**Crystals of space group Pm: calculated density and mean nearest-neighbour distance**

Calculated values of the density and mean nearest-neighbour distance for 16 crystals of space group Pm are summarized below. The calculations used PBEsol as implemented in GPAW. Only the mean atomic mass is not a computed quantity here, as it is determined by the formula.

| crystal | density (g/cm³) | mean atomic mass (u) | mean nearest-neighbour distance (Å) |
|---|---|---|---|
| Cd10Te8SeS | 5.81 | 112.8 | 2.7251 |
| Mo2SiGe3 | 8.03 | 73.0 | 2.5565 |
| HfTiSiGe | 8.33 | 81.8 | 2.5494 |
| Al2GaInSbAs3 | 4.74 | 73.1 | 2.5242 |
| AlGa2InAs4 | 4.98 | 72.6 | 2.4795 |
| Pt4SiGe3 | 13.41 | 128.3 | 2.4677 |
| TiPt3Si3Ge | 10.63 | 98.7 | 2.4516 |
| Ni2PdPtGe4 | 10.11 | 88.7 | 2.3937 |
| Ni2Pd2Si3Ge | 7.43 | 60.9 | 2.3474 |
| RbYCdN2 | 4.38 | 63.0 | 2.3415 |
| Si2Pb9C5 | 9.40 | 123.8 | 2.2246 |
| Ta2NbAsC2 | 10.83 | 92.3 | 2.2077 |
| Si4Ge3C | 3.89 | 42.8 | 2.1979 |
| Ta2NbPO2 | 10.80 | 86.3 | 2.1868 |
| Al4C2SO | 2.62 | 22.5 | 1.9627 |
| HfSi2GeSn2N8 | 5.66 | 46.9 | 1.8392 |

Crystals with a higher mean atomic mass tend to have a higher density as well, although the trend is not strict. Cd10Te8SeS runs against this trend. Its mean atomic mass is higher than that of Ta2NbPO2 (112.8 u against 86.3 u), yet its density is lower (5.81 g/cm³ against 10.80 g/cm³).

Although the atoms of Cd10Te8SeS are heavier, it is the less dense of the two because they take up more room, with a volume per atom of 32.26 Å³ against 13.27 Å³ for Ta2NbPO2. Density is the mean atomic mass divided by the volume per atom, so the larger volume accounts for the result. A further exception is found for Al2GaInSbAs3 and Ni2Pd2Si3Ge: Al2GaInSbAs3 has the higher mean atomic mass (73.1 u against 60.9 u), yet its density of 4.74 g/cm³ is lower than the value of 7.43 g/cm³ for Ni2Pd2Si3Ge. The density of Al2GaInSbAs3 is below that of Ni2Pd2Si3Ge even though the atoms of Al2GaInSbAs3 are heavier on average. This is explained by the volume per atom of 25.63 Å³ for Al2GaInSbAs3, compared with 13.60 Å³ for Ni2Pd2Si3Ge, since the density is the mean atomic mass over the volume per atom. A mean density of 11.38 g/cm³ is found for the 3 crystals that contain platinum, compared with 6.68 g/cm³ for the rest. The values of the density span a range between Al4C2SO, at 2.62 g/cm³, and Pt4SiGe3, at 13.41 g/cm³.